Crystals of space group Cmcm, computed maximum zone-centre phonon frequency without LO shift, electronic permittivity, static permittivity and volume per atom

For 10 crystals of space group Cmcm, the maximum zone-centre phonon frequency without LO shift, electronic permittivity, static permittivity and volume per atom were calculated in the unnamed code with r2SCAN. The results are tabulated here.

| crystal | max. phonon at Γ, no LO shift (cm⁻¹) | electronic relative permittivity | static relative permittivity | volume per atom (Å³) |
|---|---|---|---|---|
| C | 1351.98 | 5.47 | 5.50 | 6.128 |
| MgSiO3 | 828.22 | 3.18 | 14.03 | 8.124 |
| MgGeO3 | 753.62 | 3.65 | 20.49 | 9.095 |
| NaBF4 | 1103.64 | 1.76 | 4.11 | 11.609 |
| AgBF4 | 1069.23 | 2.10 | 5.16 | 13.358 |
| SrO2 | 887.91 | 2.66 | 6.44 | 17.374 |
| RbBF4 | 1085.19 | 1.69 | 4.12 | 18.008 |
| Ba2SrO3 | 449.54 | 4.04 | 19.75 | 19.325 |
| BaZnSO | 608.75 | 4.75 | 15.14 | 19.529 |
| BaMgSO | 670.74 | 4.10 | 17.61 | 20.460 |

Range of the maximum zone-centre phonon frequency without LO shift: from 449.54 cm⁻¹ for Ba2SrO3 to 1351.98 cm⁻¹ for C. In most cases, the maximum zone-centre phonon frequency without LO shift is lower where the static permittivity is higher. C runs against this: its static permittivity is higher than that of RbBF4 (5.50 against 4.12), yet its maximum zone-centre phonon frequency without LO shift is higher (1351.98 cm⁻¹ against 1085.19 cm⁻¹).